We calculated Poisson's ratio, density and shear modulus for 13 crystals that contain calcium. The method was SevenNet-0, and the program was SevenNet.

```
crystal              Poisson's ratio  density (g/cm³)  shear modulus (GPa)
Ca3GeAs (Pm-3m)                0.291             2.64                   15
CaMg2CdSe4 (Cm)                0.358             3.61                   13
Ca6SnO8 (Fm-3m)                0.247             3.65                   59
SrCa5GeSnO2 (Amm2)             0.261             3.71                   30
CaTiO2F2 (R3m)                 0.395             3.79                   29
CaZnO2 (I4_1/amd)              0.321             4.70                   48
BaCaZr2O6 (Fm-3m)              0.265             5.07                   87
Ca3Ag3As2P (P-62m)             0.330             5.41                   22
CaCu2Se2 (P-3m1)               0.400             5.42                   13
Ca2Eu2As2O (I4/mmm)            0.309             5.43                   23
CaCu2Sn2 (C2/m)                0.388             6.21                   14
CaLa2Cu2O6 (I4/mmm)            0.350             6.25                   42
BaCaHf2O6 (P4/mmm)             0.271             7.31                   89
```

CaCu2Se2 has the highest Poisson's ratio in the table, at 0.400. Ca6SnO8 has the lowest, at 0.247. The Poisson's ratio and the shear modulus tend to move in opposite directions.

The tendency does not hold for CaLa2Cu2O6 and Ca3GeAs. CaLa2Cu2O6 has a higher Poisson's ratio (0.350 vs. 0.291). Its shear modulus is nonetheless higher (42 GPa vs. 15 GPa). The 3 crystals that contain copper have a mean Poisson's ratio of 0.379. The others average 0.305.